This table covers 9 crystals of space group I-4m2 that contain arsenic. Listed are density and lattice parameter a, calculated at the LDA level with SIESTA 5.4.2. The mean atomic mass column is derived from the formula and was not calculated.

\begin{tabular}{lrrr}
\hline
crystal & density (g/cm³) & mean atomic mass (u) & a (Å) \\
\hline
RbHg2AsSe & 6.63 & 128.1 & 4.60 \\
Ga3AsN2 & 6.02 & 52.0 & 3.45 \\
Ga3As2N & 5.70 & 62.2 & 3.73 \\
Ga3SbAs2 & 5.47 & 80.1 & 4.10 \\
AlIn2Sb2As & 5.28 & 95.8 & 4.40 \\
AlIn2SbAs2 & 5.25 & 88.0 & 4.30 \\
AlGa2As2N & 5.03 & 55.0 & 3.72 \\
RbCd2AsSe & 4.84 & 92.8 & 4.60 \\
Al3AsN2 & 3.79 & 30.6 & 3.41 \\
\hline
\end{tabular}

Lattice parameter a generally follows mean atomic mass: crystals whose mean atomic mass is higher mostly have a larger lattice parameter a. AlIn2Sb2As and RbCd2AsSe run against this tendency. AlIn2Sb2As has the higher mean atomic mass, 95.8 u against 92.8 u, yet its lattice parameter a is smaller: 4.40 Å against 4.60 Å.